For 8 crystals that contain caesium, the shear modulus, bulk modulus and formation energy were calculated in UPET 0.3.1 with PET-OMAD-S. The results are tabulated here. The mean atomic mass is not a calculated result. It follows from the formula.

| crystal | structure | mean atomic mass (u) | shear modulus (GPa) | bulk modulus (GPa) | formation energy (eV/atom) |
|---|---|---|---|---|---|
| CsRb3 | Fm-3m | 97.3 | 1.61 | 5 | 0.00 |
| CsRbAg4I6 | Amm2 | 117.6 | 5.02 | 10 | -0.76 |
| Cs2AgSbI6 | P4/mmm | 125.7 | 8.96 | 19 | -0.92 |
| CsInS2 | I-42d | 78.0 | 9.03 | 25 | -0.94 |
| Cs2InAgI6 | P4/mmm | 125.0 | 9.23 | 20 | -0.98 |
| CsRbTiI3Br3 | C2 | 98.5 | 5.06 | 11 | -1.45 |
| Cs2RbI3 | P-3m1 | 122.0 | 8.13 | 13 | -1.64 |
| Cs2SrSnCl6 | P4/mmm | 68.5 | 10.43 | 23 | -1.90 |

In most cases, the shear modulus is higher where the bulk modulus is higher. One case against the trend: for CsInS2 the bulk modulus is 25 GPa and the shear modulus is 9.03 GPa, for Cs2InAgI6 the bulk modulus is 20 GPa and the shear modulus is 9.23 GPa. The higher bulk modulus here comes with the lower shear modulus. The mean bulk modulus is 10 GPa among the 4 crystals that contain rubidium and 22 GPa among the others.